### Survey of volume per atom, density and density of states near the Fermi level across crystals that contain potassium

Calculations with PBE+D4 in CP2K 2026.2 provided the volume per atom, density and density of states near the Fermi level of 6 crystals that contain potassium, which are presented in the following table.

```
crystal   structure  volume per atom (Å³)  density (g/cm³)  DOS within 0.2 eV of the Fermi level (states/eV per atom)
KAlTeS         Pmm2                  31.7             2.96                                                        0.1
CsK3          Fm-3m                  83.8             1.24                                                        0.9
Cs2KAgF6      Fm-3m                  20.4             4.28                                                        1.0
KLiBr3         R-3c                  28.0             3.39                                                        1.1
K3Ba          Fm-3m                  70.6             1.50                                                        1.2
KNaBr3         R-3c                  32.3             3.10                                                        1.2
```

No clear relation between density of states near the Fermi level and density is apparent in this table.